## Computed defect formation energy and maximum gap near the Fermi level across boron vacancies

Runs with PBEsol in Quantum ESPRESSO 7.5 give the defect formation energy and maximum gap near the Fermi level of 12 boron vacancies shown below.

```
crystal,crystal structure,defect,defect formation energy (eV),max. gap near the Fermi level (eV)
BAsO4,I-4,"B vacancy, cell of 29 atoms",11.254,2.847
SrAl2B2O7,R32,"B vacancy, cell of 35 atoms",11.205,3.565
GaBO3,R-3c,"B vacancy, cell of 39 atoms",10.638,3.094
LiBO2,P2_1/c,"B vacancy, cell of 31 atoms",9.186,3.277
AlBN2,P3m1,"B vacancy (site 2 of 2), −2% biaxial strain in the (0001) plane, cell of 31 atoms",7.063,2.522
Al2B3N5,R3m,"B vacancy (site 3 of 3), cell of 39 atoms",6.999,1.656
CsRbB2C14,Imm2,"B vacancy, cell of 35 atoms",6.811,1.033
BP,zinc blende,"B vacancy, cell of 53 atoms",2.728,0.461
B5SbAs4,R3m,"B vacancy (site 3 of 5), cell of 29 atoms",2.245,0.203
BAs,wurtzite,"B vacancy, cell of 35 atoms",2.119,0.575
B5P4N,Cm,"B vacancy (site 3 of 5), cell of 29 atoms",1.616,0.820
B2SbAs,R3m,"B vacancy (next to 3 As and 1 Sb), cell of 27 atoms",1.520,0.604
```

Crystals with a higher defect formation energy tend to have a larger maximum gap near the Fermi level as well. Compare the B vacancy in BP with the B vacancy in B5P4N: the defect formation energy of the B vacancy in BP is higher at 2.728 eV (against 1.616 eV), but its maximum gap near the Fermi level of 0.461 eV is smaller than the 0.820 eV of the B vacancy in B5P4N. The defect formation energy is highest for the B vacancy in BAsO4, at 11.254 eV, and lowest for the B vacancy in B2SbAs, at 1.520 eV. All defects here carry no charge, and their energies assume exchange of atoms with the pure elements.